## Calculated density and volume per atom for a set of crystals of space group R3m

This screening covered 9 crystals of space group R3m. Their density and volume per atom were computed with AM05 in VASP and are collected in the table. Mean atomic masses were not computed in this study but derived from the formulas.

```
crystal     density (g/cm³)  volume per atom (Å³)  mean atomic mass (u)
HfSi4PbN8             6.866                10.539                    44
Ga3In2P5              4.432                22.242                    59
CaZnPI                3.940                27.744                    66
AlBAs2                4.283                18.187                    47
GaBAs2                5.313                18.002                    58
Zr2Nb3C2N3            7.812                11.207                    53
InBAs2                5.583                20.485                    69
MgCd4O5               5.926                15.522                    55
TaCrCN               11.018                 9.758                    65
```

Crystals with a higher density tend to have a smaller volume per atom, though not without exceptions. Ga3In2P5 goes against the trend when set beside AlBAs2. Its density is higher, 4.432 g/cm³ against 4.283 g/cm³, while its volume per atom is larger, 22.242 Å³ against 18.187 Å³. Ga3In2P5 is denser than AlBAs2 even though its atoms take up more room. The reason is the mean atomic mass: 59 u for Ga3In2P5 against 47 u for AlBAs2. Down the group, the density rises at each step: AlBAs2 4.283 g/cm³, GaBAs2 5.313 g/cm³, InBAs2 5.583 g/cm³. The density ranges from 3.940 g/cm³ for CaZnPI to 11.018 g/cm³ for TaCrCN. Among the crystals that contain nitrogen, 3 in number, the mean density is 8.565 g/cm³, against 4.913 g/cm³ among the others.